For each of 9 films with (001) faces, the surface energy, density of states near the Fermi level and mean nearest-neighbour distance were calculated with PBE using GPAW and are given in the table below.

```json
[
  {"crystal": "In(001)", "crystal structure": "fcc", "film": "12.0 Å", "surface energy (J/m²)": 0.3, "DOS within 0.2 eV of the Fermi level (states/eV per atom)": 0.54, "mean nearest-neighbour distance (Å)": 3.3713},
  {"crystal": "YAs(001)", "crystal structure": "rock salt", "film": "14.6 Å", "surface energy (J/m²)": 0.7, "DOS within 0.2 eV of the Fermi level (states/eV per atom)": 0.10, "mean nearest-neighbour distance (Å)": 2.8729},
  {"crystal": "Pt(001)", "crystal structure": "fcc", "film": "9.9 Å", "surface energy (J/m²)": 1.9, "DOS within 0.2 eV of the Fermi level (states/eV per atom)": 1.88, "mean nearest-neighbour distance (Å)": 2.7763},
  {"crystal": "ReTe2(001)", "crystal structure": "Pa-3", "film": "6.5 Å", "surface energy (J/m²)": 0.2, "DOS within 0.2 eV of the Fermi level (states/eV per atom)": 0.58, "mean nearest-neighbour distance (Å)": 2.7023},
  {"crystal": "HfSi(001)", "crystal structure": "Pnma", "film": "7.9 Å", "surface energy (J/m²)": 2.3, "DOS within 0.2 eV of the Fermi level (states/eV per atom)": 0.77, "mean nearest-neighbour distance (Å)": 2.5603},
  {"crystal": "TiSiGe(001)", "crystal structure": "C2/c", "film": "4.3 Å", "surface energy (J/m²)": 1.5, "DOS within 0.2 eV of the Fermi level (states/eV per atom)": 0.76, "mean nearest-neighbour distance (Å)": 2.5324},
  {"crystal": "PdSe2(001)", "crystal structure": "Pa-3", "film": "12.5 Å", "surface energy (J/m²)": 0.2, "DOS within 0.2 eV of the Fermi level (states/eV per atom)": 0.46, "mean nearest-neighbour distance (Å)": 2.4792},
  {"crystal": "V2Cl(001)", "crystal structure": "C222", "film": "23.0 Å", "surface energy (J/m²)": 3.8, "DOS within 0.2 eV of the Fermi level (states/eV per atom)": 1.36, "mean nearest-neighbour distance (Å)": 2.3995},
  {"crystal": "Hf2TiN3(001)", "crystal structure": "I4/mmm", "film": "6.7 Å", "surface energy (J/m²)": 1.2, "DOS within 0.2 eV of the Fermi level (states/eV per atom)": 0.41, "mean nearest-neighbour distance (Å)": 2.1645}
]
```

Sorting by density of states near the Fermi level shows a tendency: a higher density of states near the Fermi level is usually paired with a higher surface energy. Compare ReTe2(001) and Hf2TiN3(001). The density of states near the Fermi level is 0.58 states/eV per atom for ReTe2(001) and 0.41 states/eV per atom for Hf2TiN3(001), and the surface energy is 0.2 J/m² for ReTe2(001) and 1.2 J/m² for Hf2TiN3(001). The crystal with the higher density of states near the Fermi level thus has the lower surface energy, against the tendency. Likewise, PdSe2(001) and YAs(001) do not follow the tendency: although the density of states near the Fermi level of PdSe2(001) (0.46 states/eV per atom) is higher than that of YAs(001) (0.10 states/eV per atom), the surface energy of PdSe2(001) (0.2 J/m²) is lower than that of YAs(001) (0.7 J/m²).